## Results of a calculation of volume per atom, density of states near the Fermi level, Fermi velocity and density for crystals of space group I4/mmm

We calculated the volume per atom, density of states near the Fermi level, Fermi velocity and density of 14 crystals of space group I4/mmm with HSE06 as implemented in the unnamed code, and the table that follows reports the values obtained.

```
crystal	volume per atom (Å³)	DOS within 0.2 eV of the Fermi level (states/eV per atom)	mean Fermi velocity (×10⁵ m/s)	density (g/cm³)
Cu3Au	13.5	0.221	13.265	12.0
CuAg2	15.9	0.226	12.781	9.7
Cu3Sn	14.4	0.182	11.471	8.9
Cu3Si	12.0	0.185	11.142	7.6
Ir	14.5	0.708	10.065	22.1
Cu3Ge	12.8	0.203	9.977	8.6
InNi2Cu	13.1	0.240	9.933	9.4
Pt	15.3	0.881	8.151	21.2
VMo2	14.5	0.386	8.089	9.3
TaPt2	16.0	0.295	6.604	19.7
Ti2Cu	15.3	0.319	4.971	5.8
AgPt2	15.9	0.765	4.912	17.4
Zr3Ag	21.4	0.974	3.269	7.4
Mn2Al	11.2	0.791	3.162	6.8
```

Within the table, Cu3Au has the highest Fermi velocity, at 13.265 ×10⁵ m/s, while Mn2Al has the lowest, at 3.162 ×10⁵ m/s. Crystals with a higher density of states near the Fermi level tend to have a lower Fermi velocity, although the trend is not strict. One pair that departs from this trend is Ir and TaPt2. Although the density of states near the Fermi level of Ir is higher (0.708 states/eV per atom compared with 0.295 states/eV per atom), its Fermi velocity of 10.065 ×10⁵ m/s is higher than the 6.604 ×10⁵ m/s found for TaPt2. When one element is exchanged for the next one down its group, as in Cu3Si 11.142 ×10⁵ m/s, Cu3Ge 9.977 ×10⁵ m/s, Cu3Sn 11.471 ×10⁵ m/s, the Fermi velocity neither rises nor falls consistently. For the 7 crystals that contain copper, the mean Fermi velocity is 10.506 ×10⁵ m/s, and for all other crystals in the table it is 6.322 ×10⁵ m/s.